# Films that contain nitrogen: ionisation energy, minimum direct gap and surface energy

This table contains the ionisation energy, minimum direct gap and surface energy of 11 films that contain nitrogen. All values were obtained from calculations with PBEsol in GPAW.

| crystal | crystal structure | film | ionisation energy (eV) | minimum direct gap (eV) | surface energy (J/m²) |
|---|---|---|---|---|---|
| Sr2CN2Cl2(010) | C2/m | 4.2 Å | 5.3 | 3.38 | 0.39 |
| ZnSiN2(010) | Pna2_1 | 9.4 Å | 6.1 | 2.72 | 2.18 |
| AlBN2(010) | Pmc2_1 | 20.1 Å | 5.3 | 2.13 | 2.91 |
| In5P3N2(100) | Imm2 | 3.9 Å | 5.5 | 1.75 | 0.61 |
| CsReN2F2(001) | C2/c | 12.2 Å | 5.1 | 1.61 | 0.11 |
| Sc2InN3(110) | I4/mmm | 6.8 Å | 4.1 | 1.31 | 1.15 |
| InAlN2(110) | I-42d | 10.0 Å | 5.4 | 1.21 | 1.93 |
| Ca2ZnN2(110) | I4/mmm | 10.0 Å | 3.6 | 1.08 | 0.66 |
| YN(110) | rock salt | 3.4 Å | 2.7 | 0.85 | 1.77 |
| ScAlN2(11-20) | R-3m | 7.6 Å | 3.7 | 0.84 | 2.97 |
| MgGeN2(11-20) | P3m1 | 9.6 Å | 4.9 | 0.78 | 1.18 |

As a general tendency, rather than a rule, the crystals with a larger minimum direct gap are also those with a higher ionisation energy. Ca2ZnN2(110) departs from this tendency: its minimum direct gap is larger than that of MgGeN2(11-20) (1.08 eV against 0.78 eV), yet its ionisation energy is lower (3.6 eV against 4.9 eV). The ionisation energy ranges from 2.7 eV for YN(110) to 6.1 eV for ZnSiN2(010).